The table lists the gap between filled and empty levels and maximum atomic spin moment of 9 point defects in crystals that contain nitrogen, calculated with PBE+D3 in SIESTA. Before these calculations, each structure was relaxed with PBEsol.

```
crystal	crystal structure	defect	gap between filled and empty levels (eV)	max. spin moment of an atom (μB)
Si5GeN8	R-3m	N interstitial, cell of 29 atoms	0.45	0.6
Mg2SiGeN4	Pc	Bi-doped, cell of 32 atoms	0.17	0.2
InBiC3N6	R3c	Sn-doped, cell of 44 atoms	0.12	0.3
Ge3N4	I-43d	Ge vacancy, cell of 27 atoms	0.08	0.7
Al2GaInN4	Pm	Al vacancy (site 1 of 2), cell of 31 atoms	0.04	0.6
Si3Ge3N8	R3	N vacancy (next to 2 Ge and 1 Si), cell of 27 atoms	0.00	0.2
GaN	wurtzite	N interstitial, cell of 37 atoms	0.00	0.6
Si3N4	P6_3/m	Si vacancy, cell of 27 atoms	0.00	0.9
Al5Ga3N8	P3m1	11.1% Pb	0.00	0.2
```

The mean gap between filled and empty levels is 0.18 eV among the 4 crystals that contain germanium and 0.03 eV among the rest. Sorting by gap between filled and empty levels gives no recognisable order in maximum atomic spin moment.